Worked example: distance to the site's neighbours and change in volume per atom of point defects in crystals that contain selenium

Below you will find 9 point defects in crystals that contain selenium, together with their distance to the site's neighbours and change in volume per atom. These numbers were calculated using UPET and PET-OMat-S+D3(BJ).

| crystal | crystal structure | defect | mean distance to neighbours (Å) | change in volume (%) |
|---|---|---|---|---|
| Al3Ga5Se4S4 | P3m1 | Te-doped, cell of 48 atoms | 2.640 | 1.91 |
| ZnHgSeS | P3m1 | Bi-doped, cell of 36 atoms | 2.791 | 3.11 |
| Zn3TeSeS | P3m1 | Sb-doped, cell of 24 atoms | 2.542 | 2.11 |
| Hf2Si2SeS | P4mm | Cl-doped, cell of 24 atoms | 2.706 | 0.76 |
| WSeS | P-6m2 | As-doped, cell of 24 atoms | 2.566 | 0.24 |
| MoSe2 | P6_3/mmc | 12.5% Nb, +3% biaxial strain in the (0001) plane | 2.585 | -0.33 |
| SnSeS | P6_3mc | 12.5% Cl | 2.770 | -0.28 |
| MgAl2Se2S2 | R-3m | 25% I, −2.4% biaxial strain in the (0001) plane | 2.809 | 0.95 |
| W3MoTe4Se4 | Cm | 12.5% Sb | 2.757 | -0.61 |

Sorting the table by distance to the site's neighbours does not put the change in volume per atom into any recognisable order. The distance to the site's neighbours ranges from 2.542 Å for Sb-doped Zn3TeSeS up to 2.809 Å for MgAl2Se2S2 with 25% I.